The following table reports the volume per atom, Poisson's ratio, density of states near the Fermi level and shear modulus of 19 crystals that contain gallium. All values were computed at the PBEsol level with VASP 6.6.1.

```
crystal     structure  volume per atom (Å³)  Poisson's ratio  DOS within 0.2 eV of the Fermi level (states/eV per atom)  shear modulus (GPa)
Ga3InSb3As       P3m1                 28.54             0.28                                                      0.067                 26.8
ScTaAlGa         Pmm2                 17.07             0.26                                                      0.643                 66.3
Y2GaAg         P4/mmm                 22.44             0.30                                                      0.662                 34.4
SrGa2Cd2       I4/mmm                 22.76             0.25                                                      0.349                 31.8
TaGa3          I4/mmm                 15.40             0.25                                                      0.194                 86.9
Cr3GaP          Pm-3m                 15.09             0.33                                                      0.875                 43.7
GaIn2AsN2        Imm2                 17.40             0.31                                                      0.165                 46.6
GaIn2Bi2P       I-4m2                 31.35             0.31                                                      0.089                 19.3
Ca2LiGa       Heusler                 25.32             0.20                                                      0.568                 23.0
LiGaCdPt        F-43m                 15.48             0.40                                                      0.291                 24.7
Sc6GaTe2        P-62m                 21.70             0.25                                                      1.187                 46.5
AlGaCo2       Heusler                 11.34             0.29                                                      0.590                 96.7
GaSbP6            R3m                 18.72             0.26                                                      0.200                 30.8
LiGa2Pt       Heusler                 14.10             0.36                                                      0.225                 37.1
LiGaInPt        F-43m                 15.81             0.38                                                      0.230                 26.4
LiGaAg2       Heusler                 15.23             0.33                                                      0.267                 31.4
LiGa            Fd-3m                 14.55             0.23                                                      0.181                 32.1
GaAlSb2          R-3m                 23.23             0.37                                                      0.538                 18.0
GaPt5P         P4/mmm                 14.87             0.36                                                      0.152                 77.0
```

Among the crystals considered, LiGaCdPt has the highest Poisson's ratio (0.40) and Ca2LiGa the lowest (0.20). The Poisson's ratio and the volume per atom appear to be unrelated in this table.